**Calculated density, density of states near the Fermi level and volume per atom of crystals that contain vanadium**

I ran HISS calculations in the unnamed plane-wave code for 17 crystals that contain vanadium, and the table gives the resulting density, density of states near the Fermi level and volume per atom. The mean atomic mass is not a result of the calculations. It follows directly from the formula.

```
crystal,structure,density (g/cm³),DOS within 0.2 eV of the Fermi level (states/eV per atom),volume per atom (Å³),mean atomic mass (u)
VW2,I4/mmm,15.8,0.415,14.70,139.5
Ta2V,I4/mmm,13.9,1.100,16.47,137.6
V2W,I4/mmm,11.5,0.943,13.80,95.2
VMo2,I4/mmm,9.3,0.353,14.41,80.9
Nb2V,I4/mmm,8.0,1.185,16.32,78.9
VPbO2,R-3m,8.4,0.080,14.29,72.5
Nb2V3Mo,R-3m,7.9,0.253,15.24,72.4
V3Ge,Pm-3n,7.2,0.729,12.98,56.4
V3Co,Pm-3n,7.4,0.256,11.91,52.9
VSnO2,R-3m,6.2,0.097,13.45,50.4
Ti2V2SiGe,P4mm,5.8,0.370,14.29,49.7
VAlNi2,Heusler,6.9,0.431,11.69,48.8
Nb2VCN2,I4/mmm,7.5,0.303,10.18,46.1
Ti2VMoN2,Imm2,6.5,0.350,11.52,45.1
TiV2N,P4/nmm,6.0,0.502,11.32,40.9
VSi2,Fddd,4.9,0.208,12.17,35.7
Ti2VC3,Immm,5.4,0.225,9.38,30.5
```

Of the crystals listed, Ta2V has the largest volume per atom, at 16.47 Å³, while Ti2VC3 has the smallest, at 9.38 Å³. The volume per atom and the mean atomic mass broadly rise together. Crystals with a larger volume per atom mostly also have a higher mean atomic mass. Compare Nb2V3Mo with V2W. The volume per atom is 15.24 Å³ for Nb2V3Mo and 13.80 Å³ for V2W, so it is larger for Nb2V3Mo, yet the mean atomic mass of Nb2V3Mo, 72.4 u, is lower than the 95.2 u of V2W. Ti2V2SiGe and V3Ge do not follow the tendency either. For Ti2V2SiGe the volume per atom is larger (14.29 Å³, as opposed to 12.98 Å³ for V3Ge), whereas its mean atomic mass is lower, 49.7 u compared with 56.4 u.